Calculations with PBE in CP2K 2026.2 yield the shear modulus and mean nearest-neighbour distance of 8 crystals that contain hafnium, which the table collects.

| crystal | structure | shear modulus (GPa) | mean nearest-neighbour distance (Å) |
|---|---|---|---|
| ZrHfPb2O6 | P4/mmm | 84.38 | 2.248 |
| HfGe2SnO8 | C222 | 56.04 | 1.958 |
| Ba2ZrHfO6 | P4/mmm | 99.16 | 2.276 |
| Ca2ZrHfS6 | R3 | 25.04 | 2.598 |
| HfNbN2 | P-6m2 | 170.10 | 2.237 |
| ScHfN2 | P4/mmm | 181.10 | 2.249 |
| HfTi2TaSi4Ge4 | C222 | 101.22 | 2.615 |
| HfZn2GeO6 | R3 | 90.44 | 1.962 |

The highest shear modulus in the table belongs to ScHfN2, the lowest shear modulus to Ca2ZrHfS6. The mean nearest-neighbour distance does not follow the shear modulus in any recognisable way within this table. Taking the 3 crystals that contain zirconium as a group, their mean shear modulus is 69.53 GPa, against 119.78 GPa for all others.